### Crystals that contain potassium: calculated effective hole mass and band gap

Using FLEUR at the WC level, the effective hole mass and band gap were computed for 7 crystals that contain potassium, and the table below reports them. Structural relaxation was carried out earlier with PBEsol, and the relaxed structures served as input for these calculations. The mean atomic mass is not a calculated result. It follows directly from the chemical formula.

| crystal | structure | mean atomic mass (u) | hole mass (mₑ) | band gap (eV) |
|---|---|---|---|---|
| K4BrCl3 | R-3m | 42.8 | 2.127 | 4.623 |
| KYS2 | R-3m | 48.0 | 0.541 | 2.181 |
| KYO2 | R-3m | 40.0 | 1.038 | 3.993 |
| KBr | CsCl type | 59.5 | 1.023 | 3.979 |
| K2MgHfO4 | C2/m | 43.1 | 2.022 | 3.718 |
| KYSe2 | R-3m | 71.5 | 0.418 | 1.793 |
| KSnF3 | cubic perovskite | 43.0 | 0.213 | 1.544 |

Looking at the effective hole mass column, K4BrCl3 stands at the top with 2.127 mₑ, whereas KSnF3, at 0.213 mₑ, has the smallest effective hole mass of the table. Across the table, crystals with a larger band gap mostly have a larger effective hole mass as well, although the link is not strict. One exception is KYO2 compared with K2MgHfO4. Although the band gap of KYO2 is larger, at 3.993 eV against 3.718 eV, its effective hole mass of 1.038 mₑ is smaller than the 2.022 mₑ of K2MgHfO4. With one element stepping down its group through KYO2 1.038 mₑ, KYS2 0.541 mₑ, KYSe2 0.418 mₑ, the effective hole mass falls from each member to the next.